Calculated mean nearest-neighbour distance, net spin moment per atom and degree of spin polarisation near the Fermi level of crystals that contain sulfur

For 8 crystals that contain sulfur, the table gives the mean nearest-neighbour distance, net spin moment per atom and degree of spin polarisation near the Fermi level obtained from PBE+D3(BJ) calculations in VASP.

| crystal | structure | mean nearest-neighbour distance (Å) | net moment per atom (μB) | degree of spin polarisation (%) |
|---|---|---|---|---|
| NiPSeS2 | C2 | 2.155 | 0.351 | 0.24 |
| PtReSeS3 | P3m1 | 2.429 | 0.031 | 3.89 |
| NbReS4 | P-6m2 | 2.424 | 0.036 | 9.69 |
| TaReSe2S2 | P-6m2 | 2.491 | 0.055 | 20.87 |
| VSnSeS3 | Cm | 2.424 | 0.116 | 51.94 |
| VPt2S6 | C2/m | 2.380 | 0.127 | 74.93 |
| LaVS4 | P2/m | 2.370 | 0.322 | 88.33 |
| Hf2VS6 | C2/m | 2.448 | 0.111 | 94.22 |

At 2.491 Å, the mean nearest-neighbour distance of TaReSe2S2 is the largest in the set. That of NiPSeS2, 2.155 Å, is the smallest. Taken over the whole table, a smaller net spin moment per atom is mostly found together with a larger mean nearest-neighbour distance.

Compare TaReSe2S2 and PtReSeS3. Although the mean nearest-neighbour distance of TaReSe2S2 is larger (2.491 Å against 2.429 Å), its net spin moment per atom (0.055 μB) is larger than the 0.031 μB of PtReSeS3. Although the mean nearest-neighbour distance of VPt2S6 (2.380 Å) is close to that of LaVS4 (2.370 Å), the net spin moments per atom are clearly apart, 0.127 μB and 0.322 μB.